# Calculated mean nearest-neighbour distance and work function for films with (110) faces that contain tantalum

The table below lists the mean nearest-neighbour distance and work function of 16 films with (110) faces that contain tantalum, calculated with PBEsol in GPAW.

<table>
<tr><th>crystal</th><th>crystal structure</th><th>film</th><th>mean nearest-neighbour distance (Å)</th><th>work function (eV)</th></tr>
<tr><td>TaTe4(110)</td><td>P4/mcc</td><td>9.2 Å</td><td>2.826</td><td>4.11</td></tr>
<tr><td>Ta(110)</td><td>–</td><td>14 Å, Ta at the surface</td><td>2.790</td><td>4.83</td></tr>
<tr><td>Ta2Au(110)</td><td>–</td><td>14 Å, Au at the surface</td><td>2.782</td><td>4.47</td></tr>
<tr><td>TaNb3(110)</td><td>–</td><td>12 Å, Nb at the surface</td><td>2.768</td><td>4.69</td></tr>
<tr><td>Ta5Nb9Ag6(110)</td><td>–</td><td>12 Å, Ag at the surface</td><td>2.764</td><td>4.37</td></tr>
<tr><td>TaW3(110)</td><td>Fm-3m</td><td>6.7 Å</td><td>2.699</td><td>4.92</td></tr>
<tr><td>Ta2Mo(110)</td><td>–</td><td>14 Å, Mo at the surface</td><td>2.695</td><td>4.52</td></tr>
<tr><td>Ta2Fe(110)</td><td>–</td><td>14 Å, Fe at the surface</td><td>2.596</td><td>4.15</td></tr>
<tr><td>ScTaGa2As2(110)</td><td>F222</td><td>4.4 Å</td><td>2.554</td><td>4.19</td></tr>
<tr><td>TiTaSi4(110)</td><td>C2/m</td><td>10.2 Å</td><td>2.478</td><td>3.71</td></tr>
<tr><td>TiTaSi2Ge2(110)</td><td>F222</td><td>6.3 Å</td><td>2.463</td><td>4.66</td></tr>
<tr><td>TaP(110)</td><td>I4_1md</td><td>5.9 Å</td><td>2.457</td><td>3.94</td></tr>
<tr><td>TaNbP2(110)</td><td>Pmm2</td><td>5.9 Å</td><td>2.453</td><td>3.96</td></tr>
<tr><td>Hf2Ta5Nb3C10(110)</td><td>–</td><td>11 Å, Hf at the surface</td><td>2.184</td><td>3.48</td></tr>
<tr><td>Ti2Ta5Nb3C10(110)</td><td>–</td><td>11 Å, Ti at the surface</td><td>2.161</td><td>3.86</td></tr>
<tr><td>TaNbC2(110)</td><td>P4/mmm</td><td>4.4 Å</td><td>2.130</td><td>3.44</td></tr>
</table>

A larger mean nearest-neighbour distance mostly goes together with a larger work function in this table. A counterexample is given by TaTe4(110) and TiTaSi2Ge2(110). Although TaTe4(110) has the larger mean nearest-neighbour distance (2.826 Å against 2.463 Å), a smaller work function is obtained for it (4.11 eV against 4.66 eV). Although the mean nearest-neighbour distance is nearly equal for TiTaSi4(110) (2.478 Å) and TiTaSi2Ge2(110) (2.463 Å), their work function differs clearly: 3.71 eV against 4.66 eV.